The table below lists Young's modulus, bulk modulus and mean nearest-neighbour distance for 6 crystals of space group Cm, all calculated with PET-OMAD-S in UPET.

<table>
<tr><th>crystal</th><th>Young's modulus (GPa)</th><th>bulk modulus (GPa)</th><th>mean nearest-neighbour distance (Å)</th></tr>
<tr><td>B6Sb5As</td><td>175</td><td>105</td><td>2.1789</td></tr>
<tr><td>Y2ScAlGaIn3N8</td><td>235</td><td>178</td><td>2.2460</td></tr>
<tr><td>Si9Ge2Sn</td><td>109</td><td>78</td><td>2.3730</td></tr>
<tr><td>ZnCd6S7</td><td>51</td><td>61</td><td>2.4659</td></tr>
<tr><td>In4Sb3P</td><td>51</td><td>46</td><td>2.6900</td></tr>
<tr><td>Ti3TaAl8</td><td>181</td><td>111</td><td>2.7000</td></tr>
</table>

The Young's modulus and the bulk modulus mostly rise together in this table.